Calculated values only: band gaps of 11 crystals that contain indium, obtained with Quantum ESPRESSO 7.5 at the PBE level. Relaxation of the structures was done separately, with PBEsol, before the runs listed here. Unlike the other columns, the mean atomic mass needs no calculation, only the formula.

```json
[
  {"crystal": "YInB2N4", "structure": "R3m", "mean atomic mass (u)": 35, "band gap (eV)": 0.00},
  {"crystal": "InCo3BiS2", "structure": "R-3m", "mean atomic mass (u)": 81, "band gap (eV)": 0.00},
  {"crystal": "InCu4Ag", "structure": "P-6m2", "mean atomic mass (u)": 79, "band gap (eV)": 0.00},
  {"crystal": "GaIn4Sb2As3", "structure": "Cm", "mean atomic mass (u)": 100, "band gap (eV)": 0.00},
  {"crystal": "Al3In2", "structure": "P-1", "mean atomic mass (u)": 62, "band gap (eV)": 0.00},
  {"crystal": "InAlN2", "structure": "Cm", "mean atomic mass (u)": 42, "band gap (eV)": 1.22},
  {"crystal": "Al2InP3", "structure": "P3m1", "mean atomic mass (u)": 44, "band gap (eV)": 1.29},
  {"crystal": "YAlIn2N4", "structure": "R3m", "mean atomic mass (u)": 50, "band gap (eV)": 1.44},
  {"crystal": "AlInC3N6", "structure": "R3c", "mean atomic mass (u)": 24, "band gap (eV)": 2.41},
  {"crystal": "Al5InN6", "structure": "P2/m", "mean atomic mass (u)": 28, "band gap (eV)": 3.46},
  {"crystal": "YAl2InO6", "structure": "R3", "mean atomic mass (u)": 35, "band gap (eV)": 3.48}
]
```

Splitting the table, the 7 crystals that contain aluminium give a mean band gap of 1.90 eV, and the remaining ones 0.00 eV. A higher mean atomic mass tends to come with a smaller band gap in this set. Not every pair fits. YAlIn2N4 has 50 u for the mean atomic mass and YInB2N4 has 35 u, but the band gap of YAlIn2N4 (1.44 eV) is larger than that of YInB2N4 (0.00 eV).